**Mean nearest-neighbour distance, ionisation energy and surface energy across a set of films with (0001) faces**

Each row of the table is one of 7 films with (0001) faces, and the columns give the mean nearest-neighbour distance, ionisation energy and surface energy. These numbers were not measured but calculated, with PBEsol in VASP.

```
crystal        crystal structure    film  mean nearest-neighbour distance (Å)  ionisation energy (eV)  surface energy (J/m²)
Si3N4(0001)               P6_3/m   7.3 Å                               1.6813                     5.8                    2.9
Te(0001)                  P3_221   6.0 Å                               3.0313                     5.4                    0.2
SnO2(0001)                P3_221   8.3 Å                               1.9567                     7.4                    0.5
Li2MnO2(0001)              P-3m1  20.9 Å                               1.9960                     1.7                    0.5
Na3Bi(0001)             P6_3/mmc  14.4 Å                               3.1502                     2.8                    0.3
SiO2(0001)                P3_121   9.1 Å                               1.5947                     8.4                    2.4
Ge3N4(0001)               P6_3/m   7.7 Å                               1.7963                     6.0                    2.2
```

Comparing any two crystals in the table, the one with the larger mean nearest-neighbour distance will usually have the lower ionisation energy. This is a general pattern rather than a rule without exceptions. SnO2(0001) does not follow this pattern. Its mean nearest-neighbour distance of 1.9567 Å is larger than the 1.6813 Å of Si3N4(0001), yet its ionisation energy, 7.4 eV, is higher than that of Si3N4(0001) (5.8 eV). Of all the crystals in the table, SiO2(0001) has the highest ionisation energy, at 8.4 eV, and Li2MnO2(0001) has the lowest ionisation energy, at 1.7 eV.